We calculate the band gaps of 9 crystals that contain oxygen with LDA, running GPAW, and collect the results in this table. The calculations start from structures already relaxed with PBE. The mean atomic mass does not come from the calculations. It follows directly from the formula.

| crystal | structure | band gap (eV) | mean atomic mass (u) |
|---|---|---|---|
| SrCaHf2O6 | P4/mmm | 3.54 | 58 |
| ScNbO4 | P-4m2 | 1.83 | 34 |
| SnSiO4 | C222_1 | 2.79 | 35 |
| AlGaIn2O4 | P-3m1 | 0.00 | 49 |
| Ba2NbBiO6 | P4/mmm | 0.00 | 67 |
| ZrTiO4 | Pmmm | 1.80 | 34 |
| MgO | rock salt | 4.44 | 20 |
| NaCuH2O2 | P-4m2 | 0.00 | 20 |
| ZrHf2GeO8 | Amm2 | 2.36 | 54 |

We see no clear link between the mean atomic mass and the band gap across this table.

LDA usually gives band gaps smaller than measured values.